**Maximum atomic spin moment, density of states near the Fermi level and degree of spin polarisation near the Fermi level for a set of crystals of three elements**

For 10 crystals of three elements, we calculated the maximum atomic spin moment, density of states near the Fermi level and degree of spin polarisation near the Fermi level with PBEsol in VASP, and the results are collected in the table below. Each structure had been relaxed with PBE before the present calculations.

| crystal | structure | max. spin moment of an atom (μB) | DOS within 0.2 eV of the Fermi level (states/eV per atom) | degree of spin polarisation (%) |
|---|---|---|---|---|
| CrGa8W | C2/m | 1.979 | 0.375 | 11 |
| ZnFeSn8 | C222 | 0.889 | 0.532 | 14 |
| Fe3Mo3Sn2 | P-6m2 | 2.348 | 0.549 | 7 |
| Mn2SbAs | P-6m2 | 3.012 | 0.592 | 2 |
| RuBiO3 | R3m | 0.226 | 0.668 | 2 |
| Tl3RuF6 | Fm-3m | 0.858 | 0.749 | 100 |
| MnFe3Co2 | P4/mmm | 2.784 | 0.887 | 16 |
| GaFe2Sb | P2_1 | 1.731 | 0.949 | 55 |
| CoNiPt | Imm2 | 1.865 | 1.002 | 63 |
| FeNi6Pt | Fm-3m | 3.010 | 1.198 | 70 |

With few exceptions, the degree of spin polarisation near the Fermi level is higher where the density of states near the Fermi level is higher. For RuBiO3 and ZnFeSn8, the trend does not hold: the density of states near the Fermi level is 0.668 states/eV per atom for RuBiO3 and 0.532 states/eV per atom for ZnFeSn8, whereas the degree of spin polarisation near the Fermi level is 2 % and 14 %, respectively, so the degree of spin polarisation near the Fermi level of RuBiO3 is lower.